Each of the 12 crystals of space group R3 in the table was calculated with AM05 in SIESTA, and the columns give the minimum direct gap, lattice parameter c and formation energy that came out.

```
crystal    minimum direct gap (eV)  c (Å)  formation energy (eV/atom)
Li2TiMoO6                    3.130  14.22                     -2.4193
Li2VBiO6                     0.935  14.16                     -1.7225
Li2BiSbO6                    1.477  14.51                     -1.3387
AlGa2N3                      2.627  15.43                     -0.9639
Mg2HfGeO6                    3.957  13.76                     -2.6164
Ga2InN3                      0.870  16.19                     -0.4332
Li2ZrMoO6                    3.110  14.21                     -2.4669
Li2BiAsO6                    1.415  14.25                     -1.2954
Li2NbBiO6                    1.292  14.44                     -1.8178
Li2BiPO6                     1.154  13.87                     -1.5822
Mg2SiGeO6                    3.384  13.10                     -2.3531
Li2HfMoO6                    3.114  14.26                     -2.4922
```

There is a tendency in the table: a higher formation energy mostly comes with a smaller minimum direct gap. The tendency does not hold for AlGa2N3 and Li2VBiO6. The formation energy of AlGa2N3 is higher, -0.9639 eV/atom compared with -1.7225 eV/atom, but its minimum direct gap, 2.627 eV, is larger than that of Li2VBiO6, 0.935 eV.

Li2BiSbO6 and Li2NbBiO6 do not follow the tendency either. With -1.3387 eV/atom for Li2BiSbO6 and -1.8178 eV/atom for Li2NbBiO6, the formation energy is higher for Li2BiSbO6, while the minimum direct gap is larger for Li2BiSbO6, at 1.477 eV against 1.292 eV. The series Li2BiPO6 1.154 eV, Li2BiAsO6 1.415 eV, Li2BiSbO6 1.477 eV replaces one element by the one below it in its group, and the minimum direct gap goes up every time.